### Calculated Debye temperature, elastic constant C33 and Grüneisen parameter of crystals of space group R-3m

Below are the Debye temperature, elastic constant C33 and Grüneisen parameter of 10 crystals of space group R-3m. They were calculated, not measured. The method was PBEsol, and the program was VASP 6.6.1.

```
crystal,elastic Debye temperature (K),C33 (GPa),Grüneisen parameter at 300 K
Bi4Te3,167,52.46,1.3
InSbTe2,196,49.39,1.7
Ba2CuBrO2,198,66.97,1.1
Ca2PI,279,57.06,1.5
SnP3,310,50.47,0.8
LiCoSe2,317,69.56,1.2
Li3Al2,626,91.24,1.2
TaNbC2,664,573.89,1.9
Y2ScAlN4,675,396.68,2.0
CaMgO2,729,274.81,1.6
```

No crystal in the table exceeds the Debye temperature of CaMgO2, which is 729 K. None falls below that of Bi4Te3, which is 167 K. The table shows a tendency. A higher elastic constant C33 usually comes with a higher Debye temperature. An exception appears with Ba2CuBrO2 and SnP3. With 66.97 GPa, Ba2CuBrO2 has the higher elastic constant C33, while SnP3 has 50.47 GPa. The Debye temperature of Ba2CuBrO2, 198 K, is lower than the 310 K of SnP3.